For 8 crystals of two elements, we calculated the Fermi velocity and density of states near the Fermi level with WC, using FLEUR, and collect the results in the following table. The crystal structures used here had been relaxed beforehand with LDA. The mean atomic mass in the table is not a result of the calculations. It follows directly from the chemical formula.

| crystal | structure | mean atomic mass (u) | mean Fermi velocity (×10⁵ m/s) | DOS within 0.2 eV of the Fermi level (states/eV per atom) |
|---|---|---|---|---|
| MnCo2 | CdI2 type | 57.6 | 3.0 | 1.483 |
| AlCu | CsCl type | 45.3 | 8.9 | 0.300 |
| InPd3 | Cu3Au type | 108.5 | 3.7 | 0.778 |
| RuSi2 | fluorite | 52.4 | 5.8 | 0.725 |
| TiSi | Cmmm | 38.0 | 4.5 | 0.549 |
| TiMo | Cmmm | 71.9 | 5.0 | 1.069 |
| SiGe | NiAs type | 50.4 | 11.0 | 0.364 |
| TiCu | P4/nmm | 55.7 | 3.9 | 0.581 |

In most cases, a higher Fermi velocity goes together with a lower density of states near the Fermi level. RuSi2 is an exception to this trend: its Fermi velocity is higher than that of TiSi (5.8 ×10⁵ m/s against 4.5 ×10⁵ m/s), yet its density of states near the Fermi level is higher (0.725 states/eV per atom against 0.549 states/eV per atom). Here, too, the tendency does not hold for TiMo compared with TiCu. With 5.0 ×10⁵ m/s, TiMo has the higher Fermi velocity of the two (against 3.9 ×10⁵ m/s for TiCu), but its density of states near the Fermi level, 1.069 states/eV per atom, is higher than that of TiCu, 0.581 states/eV per atom. Of all entries, SiGe shows the highest Fermi velocity, at 11.0 ×10⁵ m/s, while MnCo2 shows the lowest Fermi velocity, at 3.0 ×10⁵ m/s.